### Density and mean nearest-neighbour distance, crystals that contain oxygen

Calculated density and mean nearest-neighbour distance for 13 crystals that contain oxygen. Method MACE-MPA-0, program MACE 0.3.16.

```
crystal    structure  density (g/cm³)  mean nearest-neighbour distance (Å)
NaCNO            R3m              1.8                               1.5236
Si3GeO8         P312              2.4                               1.6329
SiGeO4            Cm              2.4                               1.6605
YAl3O6            Cm              3.9                               1.8439
ScAl2GaO6       Imm2              4.6                               1.8934
Li3SbO4       Pmn2_1              3.6                               1.9437
Al2GeSnO6         R3              5.2                               1.9565
ScNbO4        Cmc2_1              4.2                               1.9631
LaY2AlO6      Pmn2_1              5.1                               1.9995
Na2NbSbO6         R3              4.4                               2.0587
MgZnO2          C2/c              5.1                               2.1362
ScHg2SbO6      Fm-3m              8.3                               2.1643
Gd2O3         P6/mmm              6.1                               2.3444
```

Crystals with a larger mean nearest-neighbour distance mostly have a higher density as well. Counterexample: mean nearest-neighbour distance of Na2NbSbO6 is larger than that of Al2GeSnO6 (2.0587 Å, 1.9565 Å), yet the density of Na2NbSbO6 is lower (4.4 g/cm³, 5.2 g/cm³). These calculations do not show whether all of these crystals can be made. Some exist only on paper.